Volume per atom and electronic permittivity for a set of crystals of four elements

The table lists volume per atom and electronic permittivity for 6 crystals of four elements, calculated with PBEsol in VASP.

```
crystal             volume per atom (Å³)  electronic relative permittivity
CsTiTlF6 (P3m1)                    17.73                              2.73
Sr2ZrHfO6 (Fm-3m)                  13.93                              4.54
Ca2ZrHfO6 (Fm-3m)                  13.60                              4.58
TaNbIn2O8 (P2)                     12.08                              5.12
MgAgBO3 (P6_3/mmc)                 10.46                              4.08
Al2InBN4 (P-42m)                   10.22                              5.92
```

Of all entries, CsTiTlF6 shows the largest volume per atom (17.73 Å³) and Al2InBN4 the smallest (10.22 Å³). The data show a tendency for volume per atom to decrease as electronic permittivity increases: entries with a higher electronic permittivity mostly have a smaller volume per atom. Ca2ZrHfO6 and MgAgBO3 do not follow this tendency. Ca2ZrHfO6 has the higher electronic permittivity (4.58 against 4.08), but its volume per atom is larger (13.60 Å³ against 10.46 Å³).